## Table of calculated density and volume per atom for crystals that contain tungsten

The density and volume per atom reported here for 10 crystals that contain tungsten are calculated values. They were obtained with VASP, using PBE.

| crystal | structure | density (g/cm³) | volume per atom (Å³) |
|---|---|---|---|
| W3Si | I4/mmm | 15.63 | 15.4 |
| WGe3 | P4/mmm | 10.01 | 16.7 |
| Pt2W | I4/mcm | 18.83 | 16.9 |
| TaW | Cmmm | 17.75 | 17.1 |
| ScW3 | Cu3Au type | 14.26 | 17.4 |
| HfWS4 | P-6m2 | 7.26 | 18.7 |
| W2Si3 | Cmmm | 7.68 | 19.6 |
| NbWS4 | P-3m1 | 5.62 | 19.9 |
| WSn | Cmcm | 12.57 | 20.0 |
| PdW2Si5 | Cmmm | 5.71 | 22.3 |

With 22.3 Å³, PdW2Si5 has the largest volume per atom of all crystals in the table, whereas the volume per atom of W3Si is smallest, at 15.4 Å³. The densities and volumes per atom in the table are broadly anticorrelated: crystals with a higher density mostly show a smaller volume per atom.

This trend is not followed by WSn and HfWS4. For WSn, the density is 12.57 g/cm³ and the volume per atom is 20.0 Å³, while for HfWS4 they are 7.26 g/cm³ and 18.7 Å³. Thus the density of WSn is higher, but its volume per atom is larger. WSn is denser than HfWS4 even though more volume is occupied per atom in WSn. This follows from the mean atomic mass, which is 151 u for WSn and 82 u for HfWS4. Volumes calculated with PBE are generally slightly larger than measured ones, so that the densities are slightly underestimated.